### Mean nearest-neighbour distance and entropy at 298 K in a set of crystals with the half-Heusler structure

The table gives calculated mean nearest-neighbour distance and entropy at 298 K for 14 crystals with the half-Heusler structure. The calculations were done in VASP at the PBEsol level.

| crystal | mean nearest-neighbour distance (Å) | entropy at 298 K (J/(K·mol of atoms)) |
|---|---|---|
| LuZnSn | 2.7845 | 43.10 |
| NaLiSe | 2.7827 | 32.63 |
| ScAuSn | 2.7799 | 36.52 |
| HfPdPb | 2.7545 | 39.88 |
| MgPdSb | 2.7133 | 35.51 |
| LiCdAs | 2.7021 | 34.57 |
| InNiSb | 2.6796 | 39.35 |
| LiMgAs | 2.6644 | 26.43 |
| ZrCoBi | 2.6587 | 33.37 |
| ZrNiSn | 2.6284 | 30.98 |
| LiAlSi | 2.5546 | 20.24 |
| HfNiSi | 2.4770 | 26.52 |
| MgNiP | 2.4022 | 27.02 |
| CoPtSi | 2.3950 | 27.19 |

The mean nearest-neighbour distance ranges from 2.3950 Å for CoPtSi up to 2.7845 Å for LuZnSn. In general, the mean nearest-neighbour distance and the entropy at 298 K go up together, although not in every case. One case that goes against this is NaLiSe compared with InNiSb. With a mean nearest-neighbour distance of 2.7827 Å against 2.6796 Å, NaLiSe has the larger mean nearest-neighbour distance, but its entropy at 298 K of 32.63 J/(K·mol of atoms) is lower than the 39.35 J/(K·mol of atoms) of InNiSb. Although InNiSb and LiMgAs are very close in mean nearest-neighbour distance, at 2.6796 Å and 2.6644 Å, their entropies at 298 K of 39.35 J/(K·mol of atoms) and 26.43 J/(K·mol of atoms) are far apart.